This table gives the minimum direct gaps of 10 crystals that contain cadmium, as obtained from revTPSS calculations carried out in VASP 6.6.1. All structures were taken from an earlier relaxation with PBE. The mean atomic mass is given for reference. It depends only on the formula and was not computed.

```
crystal                minimum direct gap (eV)  mean atomic mass (u)
Mg2ZnCdO4 (R3m)                            1.3                 36.30
CdHgS2 (Pmn2_1)                            0.4                 94.28
MgCd2O3 (P3m1)                             0.2                 49.52
Cd2SeS (R3m)                               0.7                 83.96
CdPbTeSe (R3m)                             0.9                131.55
Be3Cd3Se2S4 (P3m1)                         1.1                 54.20
Ga2Cd3SnO8 (Cm)                            0.4                 51.67
ZnCdTeSe (I2_12_12_1)                      0.9                 96.09
Cd6Te2SeS3 (P31m)                          0.5                 92.07
Cd2TeSe (P-4m2)                            0.6                107.85
```

The minimum direct gap is largest for Mg2ZnCdO4 (1.3 eV) and smallest for MgCd2O3 (0.2 eV). Knowing the mean atomic mass of a crystal in this set tells one little about its minimum direct gap. The mean atomic mass hardly distinguishes CdHgS2 (94.28 u) from ZnCdTeSe (96.09 u), but the minimum direct gap does: 0.4 eV against 0.9 eV.